# Band gap, formation energy and mean nearest-neighbour distance of crystals that contain scandium, computed values

The band gap, formation energy and mean nearest-neighbour distance of the 10 crystals that contain scandium in the following table are calculated values, obtained with AM05 as implemented in SIESTA.

| crystal | structure | band gap (eV) | formation energy (eV/atom) | mean nearest-neighbour distance (Å) |
|---|---|---|---|---|
| ScPO4 | I4_1/amd | 4.627 | -3.040 | 1.65 |
| Li2ScRhO4 | P-3m1 | 0.994 | -1.983 | 1.86 |
| Sc3GaO6 | R3 | 4.272 | -3.137 | 2.01 |
| LaScAlBiO6 | R3 | 2.415 | -2.671 | 2.04 |
| Sc2RuBiO6 | R3 | 0.000 | -2.197 | 2.06 |
| ScInO3 | R-3 | 2.812 | -2.484 | 2.07 |
| Y2Sc2InN5 | R3m | 0.509 | -1.611 | 2.32 |
| ScRu2 | P6_3/mmc | 0.000 | -0.339 | 2.66 |
| Sc4Cu3Au | Im-3m | 0.000 | -0.371 | 2.81 |
| Sc4CuAu3 | Im-3m | 0.000 | -0.663 | 2.87 |

There is a general tendency for the formation energy to be lower in crystals whose band gap is larger. The tendency does not hold for every pair. Y2Sc2InN5 has the larger band gap (0.509 eV against 0.000 eV for Sc2RuBiO6), yet its formation energy of -1.611 eV/atom is higher than that of Sc2RuBiO6, at -2.197 eV/atom.

The formation energy is highest for ScRu2, at -0.339 eV/atom, and lowest for Sc3GaO6, at -3.137 eV/atom. Averaged over the 6 entries that contain oxygen, the formation energy is -2.585 eV/atom, compared with -0.746 eV/atom for the rest.

With AM05, calculated band gaps tend to fall below the measured values. These results say nothing about whether each of the crystals can be made, and several exist only on paper.